### Ionisation energy, band gap, electron affinity and energy above the bulk of sheets that contain chlorine

Here is a table of 6 sheets that contain chlorine with their ionisation energy, band gap, electron affinity and energy above the bulk, all calculated with vdW-DF-cx in SIESTA 5.4.2.

| crystal | form | ionisation energy (eV) | band gap (eV) | electron affinity (eV) | energy above the bulk (J/m²) |
|---|---|---|---|---|---|
| AlCl3 | 2 layers | 7.73 | 5.16 | 2.57 | 0.27 |
| YCl3 | single layer | 8.30 | 4.89 | 3.41 | 0.20 |
| CdCl2 | single layer | 7.92 | 4.19 | 3.72 | 0.29 |
| ZnCl2 | 2 layers | 7.69 | 4.15 | 3.54 | 0.26 |
| ZrNCl | single layer | 6.70 | 1.82 | 4.88 | 0.27 |
| CrCl3 | 2 layers | 6.43 | 1.67 | 4.76 | 0.33 |

Looking at the electron affinity, the range runs from 2.57 eV for AlCl3 up to 4.88 eV for ZrNCl. In most cases, a crystal whose band gap is larger has an electron affinity that is smaller. CdCl2 and ZnCl2 are a case where the trend breaks. Although CdCl2 has the larger band gap, at 4.19 eV versus 4.15 eV, its electron affinity is larger, at 3.72 eV versus 3.54 eV.